# Calculated volume per atom and density of crystals of 5 elements

The table lists the volume per atom and density of 18 crystals of 5 elements, calculated with MACE-MPA-0 in MACE 0.3.16. Unlike the other columns, the mean atomic mass is not calculated but taken from the formula of each crystal.

```
crystal                volume per atom (Å³)  mean atomic mass (u)  density (g/cm³)
Cs2CdFeC6N6 (Fm-3m)                    19.6                 36.89              3.1
BaSrZrSnO6 (F-43m)                     14.6                 53.09              6.0
Ti4CoNi2IrSi4 (Pm)                     13.6                 56.03              6.8
BaSrScTaO6 (F-43m)                     14.0                 54.69              6.5
TaNb4VC2N4 (Cm)                        10.8                 56.96              8.7
TiAlIn2SbAs3 (Cm)                      28.2                 81.38              4.8
ScAlGaBN4 (Aem2)                       10.2                 26.06              4.2
HfSi2Ge3Sn2O16 (Pmm2)                  10.3                 39.41              6.3
Zr12AlInCo2Sb2 (P-6)                   21.0                 88.77              7.0
SnPbSb2Cl2O4 (Amm2)                    19.6                 70.43              6.0
TaNbSbAsO10 (Amm2)                     16.5                 45.04              4.5
Cr3Ag2TeSe4S2 (P3)                     19.3                 73.28              6.3
ZrHfTiSiO8 (Pmm2)                      18.0                 39.47              3.6
Cd2Pb2Te2SeS (Pm)                      32.9                125.68              6.3
LiY3TeSeS3 (P-6)                       37.3                 64.05              2.8
HfSi2GeSn2N8 (Pm)                      13.7                 46.91              5.7
Mg2Sc2AlGaO8 (Pm)                      11.3                 25.94              3.8
AlGa2InAs2N2 (P3m1)                    17.8                 57.39              5.3
```

The volume per atom ranges from 10.2 Å³ for ScAlGaBN4 to 37.3 Å³ for LiY3TeSeS3. On the whole, the mean atomic mass and the volume per atom rise together: where the mean atomic mass is higher, the volume per atom is mostly larger too. TaNb4VC2N4 and Cs2CdFeC6N6 go against this tendency. The mean atomic mass of TaNb4VC2N4 is higher (56.96 u against 36.89 u), while its volume per atom is smaller: 10.8 Å³ against 19.6 Å³. Likewise, the volume per atom of Ti4CoNi2IrSi4 is smaller than that of ZrHfTiSiO8 (13.6 Å³ and 18.0 Å³), even though Ti4CoNi2IrSi4 has a higher mean atomic mass (56.03 u and 39.47 u). The 3 crystals that contain selenium have a mean volume per atom of 29.8 Å³, compared with 15.9 Å³ for the others.